# Results for crystals that contain carbon: density of states near the Fermi level, degree of spin polarisation near the Fermi level and maximum atomic spin moment

Calculations with WC, carried out in FLEUR, provide the density of states near the Fermi level, degree of spin polarisation near the Fermi level and maximum atomic spin moment of the 7 crystals that contain carbon listed below. The crystal structures used here had previously been relaxed with PBEsol.

```
crystal    structure  DOS within 0.2 eV of the Fermi level (states/eV per atom)  degree of spin polarisation (%)  max. spin moment of an atom (μB)
HfCrC2        P4/mmm                                                      0.554                            49.99                             1.617
TiCrCN           R3m                                                      0.741                            42.47                             1.536
Mn6ZnSnC2     P4/mmm                                                      0.773                            38.41                             1.599
Mn6ZnAlC2     P4/mmm                                                      0.809                            39.14                             2.107
Fe2C            Pnnm                                                      0.816                            51.43                             1.561
CrC        rock salt                                                      1.095                            37.06                             0.653
ErTaC2          R-3m                                                      3.414                            94.26                             2.732
```

Within this set of crystals, the density of states near the Fermi level shows no evident dependence on the degree of spin polarisation near the Fermi level. At 3.414 states/eV per atom, the density of states near the Fermi level of ErTaC2 is the highest in this set. That of HfCrC2, at 0.554 states/eV per atom, is the lowest.